### Mean nearest-neighbour distance and density computed for crystals of space group Cm

The table lists mean nearest-neighbour distance and density for 13 crystals of space group Cm, calculated with PET-OMat-S in UPET 0.3.1.

| crystal | mean nearest-neighbour distance (Å) | density (g/cm³) |
|---|---|---|
| GeBi3 | 2.917 | 9.0 |
| GePb2C | 2.434 | 8.5 |
| Zr7HfS4 | 2.655 | 6.5 |
| Sc2Ge2Te3Se2 | 2.743 | 5.2 |
| AlGa6Sb7 | 2.691 | 5.1 |
| Ba4Y2ScInSe10 | 2.823 | 5.0 |
| Sc3Al2InN6 | 2.147 | 5.0 |
| TiN | 2.039 | 4.8 |
| Y3Sc2Al3N8 | 2.023 | 4.5 |
| Al5CoCu | 2.546 | 4.3 |
| Al3Ga2In3P7N | 2.309 | 3.9 |
| Si2GeC | 2.039 | 3.9 |
| Al5B3N8 | 1.698 | 3.3 |

Crystals with a higher density mostly have a larger mean nearest-neighbour distance as well. The trend breaks for GePb2C and Ba4Y2ScInSe10. Although the density of GePb2C is higher, at 8.5 g/cm³ against 5.0 g/cm³, its mean nearest-neighbour distance of 2.434 Å is smaller than the 2.823 Å of Ba4Y2ScInSe10.